The table below lists the band gaps of 11 crystals that contain oxygen, calculated with HSE06@PBE in GPAW. The atomic positions and cell shapes had already been relaxed with PBE+D3(BJ), not with the method used for these calculations. Unlike the other columns, the mean atomic mass comes from the formula alone, not from the calculations.

```
crystal	band gap (eV)	mean atomic mass (u)
ZrHfSi2O8 (Amm2)	4.575	37.8
ZrO2 (CdI2 type)	5.875	41.1
SiGeCO2 (C222_1)	3.429	28.9
PbO (Pmn2_1)	2.656	111.6
ZnSn3O4 (Amm2)	1.336	60.7
ZnSnO2 (Pm)	0.899	54.0
ZnWO4 (C2/c)	5.137	52.2
ZrP2H2O6 (P-3m1)	6.338	22.8
ZnSnO2 (Imma)	2.030	54.0
AlIO (Pmmn)	3.057	56.6
ZnSnO3 (C2/m)	3.207	46.4
```

Crystals with a higher mean atomic mass tend to have a smaller band gap, though not without exceptions. Compare PbO and ZnSnO2 (Pm). The mean atomic mass of PbO (111.6 u) is higher than that of ZnSnO2 (Pm) (54.0 u), but the band gap of PbO (2.656 eV) is larger than that of ZnSnO2 (Pm) (0.899 eV).